### Calculated band gap and density of crystals of space group R3

Listed here are 15 crystals of space group R3 together with their band gap and density, each obtained from an r2SCAN calculation in VASP 6.6.1.

\begin{tabular}{lrr}
\hline
crystal & band gap (eV) & density (g/cm³) \\
\hline
LuSc2AlO6 & 5.023 & 5.76 \\
LuAl2GaO6 & 4.730 & 6.59 \\
LaY2AlO6 & 4.655 & 5.39 \\
La2LuScO6 & 3.993 & 6.07 \\
Lu3Al4InO12 & 3.901 & 7.75 \\
Li2ZrWO6 & 3.617 & 5.95 \\
BaSrScBiO6 & 2.454 & 6.63 \\
GaIn3O6 & 2.010 & 7.08 \\
ZnSn2PbO6 & 1.356 & 7.97 \\
Ga3PN2 & 0.493 & 5.27 \\
Ti2FeNiO6 & 0.234 & 4.99 \\
Co6NiPdSi8 & 0.000 & 7.01 \\
Al9Co4Ni2 & 0.000 & 4.93 \\
Ni4P3S5 & 0.000 & 4.75 \\
TiAlBi2O6 & 0.000 & 8.27 \\
\hline
\end{tabular}

No clear connection between the band gap and the density can be seen among these crystals.